The table below lists the longitudinal speed of sound, Poisson's ratio and minimum direct gap of 10 crystals of space group P-6m2, as calculated with r2SCAN in the unnamed code. Unlike the other columns, the mean atomic mass is determined by the formula alone and was not calculated.

\begin{tabular}{lrrrr}
\hline
crystal & longitudinal speed of sound (km/s) & Poisson's ratio & mean atomic mass (u) & minimum direct gap (eV) \\
\hline
SiC & 11.94 & 0.17 & 20.05 & 3.2 \\
Sc2GaN3 & 7.90 & 0.31 & 33.61 & 1.2 \\
ScAlIn2O6 & 7.19 & 0.32 & 39.76 & 3.1 \\
ScGaIn2O6 & 6.80 & 0.33 & 44.03 & 2.7 \\
SiGe & 6.55 & 0.20 & 50.36 & 0.8 \\
AlGaIn2S6 & 5.60 & 0.33 & 51.87 & 0.8 \\
LuGaIn2O6 & 5.82 & 0.34 & 57.03 & 2.1 \\
WN2 & 7.53 & 0.24 & 70.62 & 1.5 \\
SiSn & 5.14 & 0.23 & 73.40 & 0.4 \\
K2ZnCdSb2 & 3.45 & 0.22 & 83.25 & 0.2 \\
\hline
\end{tabular}

Knowing the Poisson's ratio of a crystal in the table gives little indication of its minimum direct gap. The Poisson's ratio is highest for LuGaIn2O6, with 0.34, and lowest for SiC, with 0.17.